Computed density, Fermi velocity and mean nearest-neighbour distance for crystals that contain chlorine

For 10 crystals that contain chlorine, the table gives density, Fermi velocity and mean nearest-neighbour distance as calculated with r2SCAN+rVV10 in VASP 6.6.1. Only the formula is needed for the mean atomic mass, so this column is not a calculated result.

```json
[
  {"crystal": "HgCl", "structure": "CsCl type", "density (g/cm³)": 8.6, "mean Fermi velocity (×10⁵ m/s)": 3.9, "mean atomic mass (u)": 118.0, "mean nearest-neighbour distance (Å)": 3.0991},
  {"crystal": "FeCoPCl", "structure": "Pmm2", "density (g/cm³)": 4.7, "mean Fermi velocity (×10⁵ m/s)": 2.4, "mean atomic mass (u)": 45.3, "mean nearest-neighbour distance (Å)": 2.1587},
  {"crystal": "YCl", "structure": "zinc blende", "density (g/cm³)": 3.5, "mean Fermi velocity (×10⁵ m/s)": 2.0, "mean atomic mass (u)": 62.2, "mean nearest-neighbour distance (Å)": 2.6784},
  {"crystal": "ScCl", "structure": "R-3m", "density (g/cm³)": 2.9, "mean Fermi velocity (×10⁵ m/s)": 1.1, "mean atomic mass (u)": 40.2, "mean nearest-neighbour distance (Å)": 2.5769},
  {"crystal": "ZrCl", "structure": "R-3m", "density (g/cm³)": 4.7, "mean Fermi velocity (×10⁵ m/s)": 2.3, "mean atomic mass (u)": 63.3, "mean nearest-neighbour distance (Å)": 2.6327},
  {"crystal": "BaPbNCl", "structure": "Pmm2", "density (g/cm³)": 6.1, "mean Fermi velocity (×10⁵ m/s)": 3.9, "mean atomic mass (u)": 98.5, "mean nearest-neighbour distance (Å)": 2.6041},
  {"crystal": "FeCl2", "structure": "R-3m", "density (g/cm³)": 3.4, "mean Fermi velocity (×10⁵ m/s)": 1.6, "mean atomic mass (u)": 42.2, "mean nearest-neighbour distance (Å)": 2.4501},
  {"crystal": "YCl", "structure": "R-3m", "density (g/cm³)": 3.7, "mean Fermi velocity (×10⁵ m/s)": 1.0, "mean atomic mass (u)": 62.2, "mean nearest-neighbour distance (Å)": 2.7637},
  {"crystal": "MoCl", "structure": "R-3m", "density (g/cm³)": 6.3, "mean Fermi velocity (×10⁵ m/s)": 2.8, "mean atomic mass (u)": 65.7, "mean nearest-neighbour distance (Å)": 2.4576},
  {"crystal": "YCl", "structure": "CsCl type", "density (g/cm³)": 5.1, "mean Fermi velocity (×10⁵ m/s)": 8.9, "mean atomic mass (u)": 62.2, "mean nearest-neighbour distance (Å)": 2.9780}
]
```

A tendency is clear: where the density is higher, the Fermi velocity is mostly higher too. Compare YCl (R-3m) with FeCl2: YCl (R-3m) has the higher density, 3.7 g/cm³ against 3.4 g/cm³, and still its Fermi velocity (1.0 ×10⁵ m/s) is lower than that of FeCl2 (1.6 ×10⁵ m/s). The same kind of exception occurs for MoCl against YCl (CsCl type). With 6.3 g/cm³, MoCl has the higher density of the two (5.1 g/cm³ for YCl (CsCl type)), while its Fermi velocity of 2.8 ×10⁵ m/s is lower than the 8.9 ×10⁵ m/s of YCl (CsCl type).